### Crystals of space group Pn-3m: volume per atom and density

For 7 crystals of space group Pn-3m, volume per atom and density were computed at the MACE-MPA-0+D3(BJ) level with MACE, as listed below. Mean atomic mass comes from the formula, not from the calculations.

| crystal | volume per atom (Å³) | mean atomic mass (u) | density (g/cm³) |
|---|---|---|---|
| Ca3MgSi2 | 27.12 | 33 | 2.05 |
| Mg3As2 | 23.41 | 45 | 3.16 |
| Cu2Se | 22.78 | 69 | 5.01 |
| Mg3P2 | 20.75 | 27 | 2.16 |
| Na2O | 20.30 | 21 | 1.69 |
| Ag2O | 18.06 | 77 | 7.10 |
| Cu2O | 12.77 | 48 | 6.20 |

Ag2O has the highest density in the table, 7.10 g/cm³, and Na2O the lowest, 1.69 g/cm³. The density and the mean atomic mass tend to increase together across the table. Mg3P2 and Ca3MgSi2 go against this: Mg3P2 has the higher density (2.16 g/cm³ against 2.05 g/cm³), yet its mean atomic mass is lower, 27 u against 33 u. Density is mean atomic mass divided by volume per atom. For Ca3MgSi2 the atoms are heavier than for Mg3P2, but the volume per atom is 27.12 Å³ against 20.75 Å³. The larger volume is why Ca3MgSi2 ends up less dense. Averaged over the 3 crystals that contain magnesium, the density is 2.46 g/cm³. The remaining entries average 5.00 g/cm³.